Crystals of space group I4/mmm: net spin moments per atom

For 10 crystals of space group I4/mmm, the net spin moments per atom were calculated with r2SCAN using the unnamed code. The results are collected in the following table. The structures used here are those obtained from a relaxation with PBEsol. The mean atomic mass listed in the table is not a calculated result. It follows directly from the chemical formula.

```
crystal   net moment per atom (μB)  mean atomic mass (u)
BaMn2Bi2                      0.00                133.03
BaMn2As2                      0.00                 79.41
BaMn2P2                       0.67                 61.83
BaMn2Sb2                      0.00                 98.15
ZrCo2Pt2                      0.71                119.85
SmMn2Si2                      1.99                 63.28
EuFe2As2                      2.16                 82.70
Fe2Si                         1.11                 46.59
Nb4CrN5                       0.29                 49.37
Sr2VO4                        0.14                 41.45
```

The 4 crystals that contain barium have a mean net spin moment per atom of 0.17 μB, the remaining ones a mean of 1.07 μB. Within this set, the mean atomic mass shows no evident dependence on the net spin moment per atom.